Calculated volume per atom and formation energy of crystals that contain aluminium

Calculations with PBEsol in VASP gave the volume per atom and formation energy shown below for 10 crystals that contain aluminium.

```json
[
  {"crystal": "LuAl2BiO6 (P4/mmm)", "volume per atom (Å³)": 10.2, "formation energy (eV/atom)": -2.6801},
  {"crystal": "AlGa4BN6 (P3m1)", "volume per atom (Å³)": 10.3, "formation energy (eV/atom)": -0.7072},
  {"crystal": "Al5GaN6 (Pm)", "volume per atom (Å³)": 10.6, "formation energy (eV/atom)": -1.3502},
  {"crystal": "Al3In2BN6 (P1)", "volume per atom (Å³)": 10.9, "formation energy (eV/atom)": -0.8810},
  {"crystal": "Hf3Nb3Al6C10 (P-3m1)", "volume per atom (Å³)": 11.4, "formation energy (eV/atom)": -0.4838},
  {"crystal": "TiTaAl3Ni3 (R3m)", "volume per atom (Å³)": 13.5, "formation energy (eV/atom)": -0.4283},
  {"crystal": "TiAlGa (I4_1md)", "volume per atom (Å³)": 15.3, "formation energy (eV/atom)": -0.4808},
  {"crystal": "YAlIr (Imma)", "volume per atom (Å³)": 17.9, "formation energy (eV/atom)": -0.8584},
  {"crystal": "Al2Ga2Sb3P (P3m1)", "volume per atom (Å³)": 26.6, "formation energy (eV/atom)": -0.1547},
  {"crystal": "Sr3Al2Si2 (Immm)", "volume per atom (Å³)": 27.1, "formation energy (eV/atom)": -0.4192}
]
```

Most crystals with a larger volume per atom also show a higher formation energy. Compare Al3In2BN6 and AlGa4BN6. The volume per atom is 10.9 Å³ for Al3In2BN6 and 10.3 Å³ for AlGa4BN6, and the formation energy is −0.8810 eV/atom for Al3In2BN6 and −0.7072 eV/atom for AlGa4BN6. The crystal with the larger volume per atom thus has the lower formation energy, against the tendency. Likewise, YAlIr and Hf3Nb3Al6C10 do not follow the tendency: although the volume per atom of YAlIr (17.9 Å³) is larger than that of Hf3Nb3Al6C10 (11.4 Å³), the formation energy of YAlIr (−0.8584 eV/atom) is lower than that of Hf3Nb3Al6C10 (−0.4838 eV/atom). With a volume per atom of 10.2 Å³ for LuAl2BiO6 and 10.3 Å³ for AlGa4BN6, the two are almost equal in volume per atom. Their formation energy, at −2.6801 eV/atom and −0.7072 eV/atom, is not.